**Results for crystals of three elements: maximum atomic spin moment and density of states near the Fermi level**

Here we report calculated maximum atomic spin moment and density of states near the Fermi level for 10 crystals of three elements. All values come from PBE calculations run in CP2K. All structures were taken from an earlier relaxation with PBEsol.

\begin{tabular}{lrrr}
\hline
crystal & structure & max. spin moment of an atom (μB) & DOS within 0.2 eV of the Fermi level (states/eV per atom) \\
\hline
MnGaPt2 & Heusler & 4.08 & 0.50 \\
MgFeO2 & R-3m & 3.66 & 0.42 \\
Fe5Co3Pt2 & P4/mmm & 3.14 & 0.67 \\
FeCo2Cu & P4/mmm & 2.81 & 0.67 \\
Fe2Ni2N & P4/mmm & 2.47 & 0.84 \\
FeCoB & Fmmm & 1.97 & 0.69 \\
TaVO4 & Cmmm & 1.94 & 0.50 \\
Mn5FeSn2 & Amm2 & 1.85 & 0.79 \\
Mn3InN & Pm-3m & 1.34 & 0.87 \\
VFeB8 & P2/m & 0.00 & 0.26 \\
\hline
\end{tabular}

The density of states near the Fermi level and the maximum atomic spin moment vary largely independently of each other across the table. Of all the entries, MnGaPt2 reaches the largest maximum atomic spin moment (4.08 μB), while VFeB8 has the smallest maximum atomic spin moment (0.00 μB).